### Crystals of space group Fmm2 that contain nitrogen: density, band gap and lattice parameter b

For 6 crystals of space group Fmm2 that contain nitrogen, the density, band gap and lattice parameter b were computed at the rVV10 level with the unnamed code. The results are collected in the table.

| crystal | density (g/cm³) | band gap (eV) | b (Å) |
|---|---|---|---|
| BN | 2.2 | 3.435 | 6.69 |
| AlB2N3 | 2.4 | 2.987 | 8.18 |
| AlN | 2.7 | 1.345 | 5.94 |
| ScB2N3 | 2.9 | 0.991 | 8.52 |
| GaB2N3 | 3.5 | 2.891 | 8.24 |
| InB2N3 | 4.4 | 2.086 | 8.55 |

Among the crystals listed, InB2N3 has the largest lattice parameter b, at 8.55 Å, and AlN the smallest, at 5.94 Å. The lattice parameter b is mostly larger where the density is higher. Against this trend, the lattice parameter b of AlN (5.94 Å) is smaller than that of BN (6.69 Å), even though the density of AlN (2.7 g/cm³) is higher than that of BN (2.2 g/cm³). The series AlB2N3 8.18 Å, GaB2N3 8.24 Å, InB2N3 8.55 Å differs only in one element, taken successively further down its group. The lattice parameter b increases at every step.